The table below lists the minimum optical phonon frequency, formation energy, elastic constant C12 and volume per atom of 7 crystals that contain sulfur, calculated with PBE in the unnamed code.

```json
[
  {"crystal": "KYS2 (R-3m)", "min. optical phonon at Γ (cm⁻¹)": 99.08, "formation energy (eV/atom)": -1.920, "C12 (GPa)": 24.35, "volume per atom (Å³)": 26.18},
  {"crystal": "AuPS4 (I-4)", "min. optical phonon at Γ (cm⁻¹)": 78.77, "formation energy (eV/atom)": -0.030, "C12 (GPa)": 0.78, "volume per atom (Å³)": 23.98},
  {"crystal": "MgHgS2 (P4/mmm)", "min. optical phonon at Γ (cm⁻¹)": 71.29, "formation energy (eV/atom)": -0.659, "C12 (GPa)": 42.46, "volume per atom (Å³)": 20.02},
  {"crystal": "Zn3CdSe2S2 (P3m1)", "min. optical phonon at Γ (cm⁻¹)": 35.51, "formation energy (eV/atom)": -0.693, "C12 (GPa)": 41.39, "volume per atom (Å³)": 23.24},
  {"crystal": "Zn2CdHgS4 (P3m1)", "min. optical phonon at Γ (cm⁻¹)": 29.31, "formation energy (eV/atom)": -0.577, "C12 (GPa)": 43.71, "volume per atom (Å³)": 23.18},
  {"crystal": "SnPbTeS (R3m)", "min. optical phonon at Γ (cm⁻¹)": 28.73, "formation energy (eV/atom)": -0.395, "C12 (GPa)": 28.36, "volume per atom (Å³)": 30.06},
  {"crystal": "Na4Ca2CS2 (P4/mmm)", "min. optical phonon at Γ (cm⁻¹)": -147.68, "formation energy (eV/atom)": -0.254, "C12 (GPa)": 25.22, "volume per atom (Å³)": 23.27}
]
```

Crystals with a higher elastic constant C12 mostly have a smaller volume per atom, though not in every case. One exception: SnPbTeS has the higher elastic constant C12 (28.36 GPa against 0.78 GPa for AuPS4), yet its volume per atom (30.06 Å³) is larger than that of AuPS4 (23.98 Å³). Reading the table: phonon frequencies listed as negative are imaginary frequencies. Where one appears, the structure is not stable in this form.